# Calculated volume per atom and density of crystals that contain gallium

The following table gives the calculated volume per atom and density of 16 crystals that contain gallium. The calculations were carried out with PBE in VASP. The mean atomic mass is included for comparison. It is obtained from the formula rather than from the calculations.

| crystal | mean atomic mass (u) | volume per atom (Å³) | density (g/cm³) |
|---|---|---|---|
| GaSb3As4 (R3m) | 91.84 | 35.05 | 4.4 |
| GaInAg2Te4 (I-42m) | 113.84 | 33.30 | 5.7 |
| Ga2In4Sb3As3 (Pmn2_1) | 99.06 | 30.92 | 5.3 |
| Ga4Sb3As (I-42m) | 89.89 | 28.36 | 5.3 |
| Ga2In2SbAs3 (R3m) | 89.45 | 28.32 | 5.2 |
| Al2Ga2SbAs3 (R3m) | 67.49 | 25.26 | 4.4 |
| Ga4BiP3 (Amm2) | 72.60 | 23.67 | 5.1 |
| NaSrGa6 (P4/mmm) | 66.12 | 21.56 | 5.1 |
| GaIn3As2N2 (R3m) | 74.01 | 21.01 | 5.9 |
| GaInAsN (R3m) | 68.37 | 19.68 | 5.8 |
| Ga2Pt (I4/mcm) | 111.51 | 17.01 | 10.9 |
| Zn3Ga (Immm) | 66.47 | 16.54 | 6.7 |
| Y2Sc3GaN6 (R3) | 38.87 | 14.56 | 4.4 |
| CaLaGaO4 (I4mm) | 44.67 | 13.11 | 5.7 |
| AlGaO3 (P6_3/mmc) | 28.94 | 10.11 | 4.8 |
| Al2GaBN4 (I-42m) | 23.82 | 9.55 | 4.1 |

In general, a larger volume per atom is accompanied by a higher mean atomic mass, although the relation is not strict. An exception is provided by Al2Ga2SbAs3 and Ga2Pt. The volume per atom is larger for Al2Ga2SbAs3, at 25.26 Å³ compared with 17.01 Å³, yet the mean atomic mass of Al2Ga2SbAs3 is lower, at 67.49 u compared with 111.51 u. When the 5 crystals that contain antimony are taken separately, their volumes per atom average 29.58 Å³. The other crystals average 18.19 Å³. The volume per atom ranges from 9.55 Å³ for Al2GaBN4 to 35.05 Å³ for GaSb3As4.